Density of states at the Fermi level and Fermi velocity for crystals of the CdI2 type

The table holds calculated density of states at the Fermi level and Fermi velocity. It covers 6 crystals of the CdI2 type. The method is PBEsol, and the program is SIESTA. The mean atomic mass is derived from the formula, not from the calculations.

| crystal | mean atomic mass (u) | DOS at the Fermi level (states/eV per atom) | mean Fermi velocity (×10⁵ m/s) |
|---|---|---|---|
| Ag2Au | 138 | 0.3 | 13.445 |
| Cu2Au | 108 | 0.3 | 10.875 |
| NbCo2 | 70 | 1.1 | 3.040 |
| MnCo2 | 58 | 1.6 | 2.861 |
| AuPd2 | 137 | 1.5 | 2.754 |
| VCo2 | 56 | 1.3 | 2.683 |

Crystals with a higher density of states at the Fermi level mostly have a lower Fermi velocity. MnCo2 and VCo2 run against this tendency. The density of states at the Fermi level of MnCo2 is higher, at 1.6 states/eV per atom against 1.3 states/eV per atom. Yet its Fermi velocity is higher, at 2.861 ×10⁵ m/s against 2.683 ×10⁵ m/s. The 3 crystals that contain gold have a mean density of states at the Fermi level of 0.7 states/eV per atom. The others have a mean of 1.3 states/eV per atom.